**Computed basal-plane product of resistivity and mean free path, elastic constant C12 and elastic constant C44 of crystals of space group P4/mmm**

The following table covers 16 crystals of space group P4/mmm and gives their basal-plane product of resistivity and mean free path, elastic constant C12 and elastic constant C44 as calculated with PBEsol in the unnamed plane-wave code.

| crystal | basal-plane product of resistivity and mean free path (×10⁻¹⁶ Ω m²) | C12 (GPa) | C44 (GPa) |
|---|---|---|---|
| Pd2SiGe | 9.288 | 128 | 1.7 |
| ZrVGe2 | 16.967 | 156 | 16.6 |
| Zn2CdCu | 10.233 | 97 | 40.1 |
| TiGa2Ag | 17.325 | 88 | 64.7 |
| NiRuSi4 | 11.245 | 120 | 73.0 |
| TaNb2Mo3 | 6.320 | 147 | 73.1 |
| NbCo2Cu | 19.879 | 247 | 82.4 |
| TiVB2 | 8.573 | 207 | 83.3 |
| TiTaB2 | 9.068 | 205 | 99.0 |
| ZrTaAl2 | 10.936 | 63 | 114.3 |
| Al2PtMo | 9.661 | 135 | 114.6 |
| ZrTiC2 | 26.820 | 151 | 162.0 |
| TaAlIr2 | 8.658 | 143 | 163.8 |
| NbPtRh2 | 9.498 | 205 | 184.8 |
| VWSi2Ge2 | 16.349 | 141 | 185.3 |
| TaWSi2Ge2 | 17.285 | 144 | 187.0 |

ZrTiC2 has the largest basal-plane product of resistivity and mean free path in the table, at 26.820 ×10⁻¹⁶ Ω m², and TaNb2Mo3 the smallest, at 6.320 ×10⁻¹⁶ Ω m². We see no clear trend linking the elastic constant C12 to the basal-plane product of resistivity and mean free path in these data. The elastic constant C12 hardly separates TaAlIr2 (143 GPa) from TaWSi2Ge2 (144 GPa), while the basal-plane product of resistivity and mean free path does: 8.658 ×10⁻¹⁶ Ω m² against 17.285 ×10⁻¹⁶ Ω m².